# Crystals that contain vanadium compared by formation energy and elastic constant C33

The table lists the formation energy and elastic constant C33 of 17 crystals that contain vanadium, all calculated with MACE-MPA-0 in MACE 0.3.16.

<table>
<tr><th>crystal</th><th>formation energy (eV/atom)</th><th>C33 (GPa)</th></tr>
<tr><td>VMoC2 (P4/mmm)</td><td>−0.1422</td><td>670.58</td></tr>
<tr><td>NbVC2 (P4/mmm)</td><td>−0.4593</td><td>650.61</td></tr>
<tr><td>TaNbVC3 (I4mm)</td><td>−0.5197</td><td>612.74</td></tr>
<tr><td>ZrVC2 (P4/mmm)</td><td>−0.4671</td><td>552.89</td></tr>
<tr><td>Ta2VN3 (P3)</td><td>−0.9668</td><td>470.96</td></tr>
<tr><td>VSi2 (P6_222)</td><td>−0.4864</td><td>467.49</td></tr>
<tr><td>Ta2NbVC2 (P3m1)</td><td>−0.5625</td><td>459.72</td></tr>
<tr><td>Zr3HfV2N6 (P-3m1)</td><td>−1.1949</td><td>453.01</td></tr>
<tr><td>Sc4VN5 (R-3m)</td><td>−1.7708</td><td>435.82</td></tr>
<tr><td>V2N (rutile)</td><td>−0.9771</td><td>409.61</td></tr>
<tr><td>TiVCrN3 (P3m1)</td><td>−1.1106</td><td>380.72</td></tr>
<tr><td>V6PN2 (P-31m)</td><td>−0.7306</td><td>306.74</td></tr>
<tr><td>V2InN (P6_3/mmc)</td><td>−0.6211</td><td>266.12</td></tr>
<tr><td>VMoAs2 (P-6m2)</td><td>−0.1552</td><td>231.27</td></tr>
<tr><td>VAlC2 (P3m1)</td><td>0.0507</td><td>187.40</td></tr>
<tr><td>V3Zn8Ag (P4/mmm)</td><td>0.0354</td><td>149.90</td></tr>
<tr><td>VMoP2 (P-6m2)</td><td>−0.4946</td><td>147.49</td></tr>
</table>

The highest formation energy belongs to VAlC2, at 0.0507 eV/atom, and the lowest formation energy to Sc4VN5, at −1.7708 eV/atom. Plot elastic constant C33 against formation energy for this set and you get a scatter without an obvious trend. The 7 crystals that contain nitrogen have a mean formation energy of −1.0531 eV/atom. For the others it is −0.3201 eV/atom.

One limit of these calculations is that they do not show whether the crystals can be made. Some of them are purely on paper.